The values below are calculated with r2SCAN in VASP 6.6.1 and cover the Poisson's ratio and transverse speed of sound of 8 crystals of space group Pm-3m.

| crystal | Poisson's ratio | transverse speed of sound (km/s) |
|---|---|---|
| Pb4TeSe3 | 0.2618 | 1.9 |
| Na3AgO | 0.2347 | 2.7 |
| Ca3PbF8 | 0.3112 | 2.9 |
| Ca4Se3S | 0.2335 | 3.1 |
| TlMo3N | 0.2838 | 3.3 |
| Ca3SiN | 0.2239 | 4.1 |
| BaB6 | 0.1457 | 5.7 |
| TiAl3N4 | 0.1912 | 7.0 |

Of all crystals listed, Ca3PbF8 shows the highest Poisson's ratio, at 0.3112, while BaB6 shows the lowest, at 0.1457. The transverse speed of sound and the Poisson's ratio run in opposite directions, with a higher transverse speed of sound generally going with a lower Poisson's ratio. The tendency does not hold for Ca3PbF8 and Pb4TeSe3. With a transverse speed of sound of 2.9 km/s, Ca3PbF8 exceeds Pb4TeSe3 (1.9 km/s) in this respect, but its Poisson's ratio of 0.3112 is higher than that of Pb4TeSe3, which is 0.2618.